Density and mean nearest-neighbour distance of crystals of three elements

I ran PET-OMat-S calculations in UPET on 11 crystals of three elements to get their density and mean nearest-neighbour distance. The table gives the results. The mean atomic mass is not a result of the calculations. It follows directly from the formula.

| crystal | structure | density (g/cm³) | mean nearest-neighbour distance (Å) | mean atomic mass (u) |
|---|---|---|---|---|
| Si5CN8 | I-4 | 3.461 | 1.653 | 18.89 |
| Ga3AlN4 | Cm | 5.288 | 1.935 | 36.52 |
| MgZn4O5 | I-4m2 | 4.914 | 2.000 | 36.58 |
| Y2CuO4 | I4/mmm | 5.768 | 2.115 | 43.62 |
| Zr3NbC4 | R-3m | 6.834 | 2.316 | 51.83 |
| MgCo6Ge6 | P6/mmm | 7.864 | 2.448 | 62.59 |
| FeRu2Si | Heusler | 9.217 | 2.558 | 71.52 |
| HfSnS4 | R-3m | 5.271 | 2.640 | 70.91 |
| YCuTe2 | P3m1 | 5.941 | 2.724 | 101.91 |
| Tl5BiSb4 | Cm | 7.158 | 2.945 | 171.79 |
| YHf2Nb | Pmm2 | 9.699 | 3.064 | 134.70 |

The highest density here belongs to YHf2Nb, at 9.699 g/cm³. At the other end is Si5CN8, with 3.461 g/cm³. As a rule, a higher density goes with a higher mean atomic mass in this table. Compare MgCo6Ge6 with YCuTe2: the first has the higher density (7.864 g/cm³ against 5.941 g/cm³) and still the lower mean atomic mass (62.59 u against 101.91 u). The lower density of YCuTe2 compared with MgCo6Ge6 is explained by the room its atoms take up, 28.5 Å³ per atom against 13.2 Å³. That more than makes up for their greater mass.